Mean nearest-neighbour distance and minimum direct gap of films that contain boron

Each of the 9 films that contain boron in the table was calculated with PBEsol using VASP, and the columns give their mean nearest-neighbour distance and minimum direct gap.

| crystal | crystal structure | film | mean nearest-neighbour distance (Å) | minimum direct gap (eV) |
|---|---|---|---|---|
| ScAl2B3N6(11-20) | – | 9 Å, Sc at the surface | 1.6143 | 2.150 |
| GaBSO2(010) | Ima2 | 13.5 Å | 1.6561 | 1.222 |
| AlB3As2P2(010) | Cm | 8.5 Å | 2.0316 | 0.436 |
| In2BAs3(11-20) | P3m1 | 6.0 Å | 2.3039 | 0.507 |
| InBSb2(11-20) | P3m1 | 4.0 Å | 2.3487 | 0.667 |
| BPC2(110) | – | 11 Å, B at the surface | 1.6459 | 0.399 |
| ScBN2(11-20) | P3m1 | 6.1 Å | 1.6146 | 1.209 |
| GaBN2(11-20) | P3m1 | 8.6 Å | 1.6045 | 2.131 |
| AlInBSb3(010) | Cm | 8.3 Å | 2.4216 | 0.252 |

On the whole, the mean nearest-neighbour distance is smaller where the minimum direct gap is larger. InBSb2(11-20) and BPC2(110) show that the rule can fail. The minimum direct gap is larger for InBSb2(11-20) (0.667 eV) than for BPC2(110) (0.399 eV), whereas the mean nearest-neighbour distance is larger for InBSb2(11-20) (2.3487 Å) than for BPC2(110) (1.6459 Å). Averaged over the 3 crystals that contain nitrogen, the minimum direct gap is 1.830 eV. For the remaining crystals the mean is 0.581 eV.